We calculated the mean nearest-neighbour distance and density of 14 crystals of space group Pm with SevenNet-l3i5 in SevenNet. The table collects the results. The mean atomic mass is not computed but derived from the chemical formula.

| crystal | mean nearest-neighbour distance (Å) | density (g/cm³) | mean atomic mass (u) |
|---|---|---|---|
| Si3Sn | 2.4265 | 3.52 | 51 |
| MgZnPI | 2.4870 | 3.64 | 62 |
| ScAlGaInAs4 | 2.5390 | 4.36 | 70 |
| MgZn3O4 | 1.9968 | 4.77 | 36 |
| GaInAsN | 2.1811 | 5.92 | 68 |
| YGaIn2N4 | 2.0883 | 5.99 | 56 |
| SrZrTiPbO6 | 2.0671 | 6.25 | 53 |
| In2Ag2SO3 | 2.2223 | 6.61 | 66 |
| Hf2Nb2Si3Ge | 2.5386 | 8.75 | 87 |
| Nb2WCN2 | 2.0907 | 9.75 | 68 |
| V2NiPt5Si8 | 2.4082 | 9.79 | 85 |
| Hf4Ti2C3N3 | 2.2136 | 10.69 | 74 |
| PdPt3Si4 | 2.4505 | 10.88 | 100 |
| Hf4V2C3N3 | 2.1516 | 11.17 | 74 |

Among these crystals, Hf4V2C3N3 has the highest density, at 11.17 g/cm³, and Si3Sn the lowest density, at 3.52 g/cm³. Crystals with a higher density tend to have a higher mean atomic mass.

One exception is SrZrTiPbO6, whose density (6.25 g/cm³) is higher than that of ScAlGaInAs4 (4.36 g/cm³) while its mean atomic mass (53 u) is lower than that of ScAlGaInAs4 (70 u). With a volume per atom of 26.492 Å³ against 14.076 Å³ for SrZrTiPbO6, ScAlGaInAs4 has the lower density even though its atoms are heavier. The same holds for Hf4Ti2C3N3 and Hf2Nb2Si3Ge: although the density of Hf4Ti2C3N3 (10.69 g/cm³) is higher than that of Hf2Nb2Si3Ge (8.75 g/cm³), the mean atomic mass of Hf4Ti2C3N3 (74 u) is lower than that of Hf2Nb2Si3Ge (87 u). Hf2Nb2Si3Ge is less dense than Hf4Ti2C3N3 despite its heavier atoms because they take up more room, 16.591 Å³ per atom against 11.488 Å³. Hf4Ti2C3N3 and PdPt3Si4 have nearly the same density (10.69 g/cm³ and 10.88 g/cm³) but clearly different values of mean atomic mass (74 u and 100 u). The mean density is 10.54 g/cm³ for the 3 crystals that contain carbon and 6.41 g/cm³ for the others.